Scope: 10 crystals that contain sulfur. Quantities: Young's modulus, maximum zone-centre phonon frequency without LO shift and volume per atom. Method: MACE-MPA-0+D3(BJ), run in MACE.

| crystal | structure | Young's modulus (GPa) | max. phonon at Γ, no LO shift (cm⁻¹) | volume per atom (Å³) |
|---|---|---|---|---|
| CuSO3 | P2_1/m | 57.02 | 920 | 12.18 |
| LiAgS | Cmcm | 34.59 | 391 | 17.52 |
| ZrSn3S8 | P2/m | 64.12 | 324 | 22.18 |
| ZrHf2Se4S2 | Cm | 62.64 | 299 | 23.27 |
| Zr3Se4S2 | C2/m | 62.03 | 293 | 23.70 |
| Hf3Se5S | P31m | 65.53 | 288 | 23.43 |
| In2SeS | P6_3mc | 49.96 | 276 | 28.79 |
| Ga2GeS | I-42d | 63.17 | 262 | 22.01 |
| In8Se7S | P3m1 | 38.41 | 261 | 29.83 |
| BiSbTe2S | C2/m | 46.43 | 231 | 30.14 |

Sorting by volume per atom gives no clear ordering of the Young's modulus. The 3 crystals that contain zirconium have a mean Young's modulus of 62.93 GPa. The others average 50.73 GPa. Of all entries, Hf3Se5S has the highest Young's modulus (65.53 GPa). The lowest belongs to LiAgS (34.59 GPa).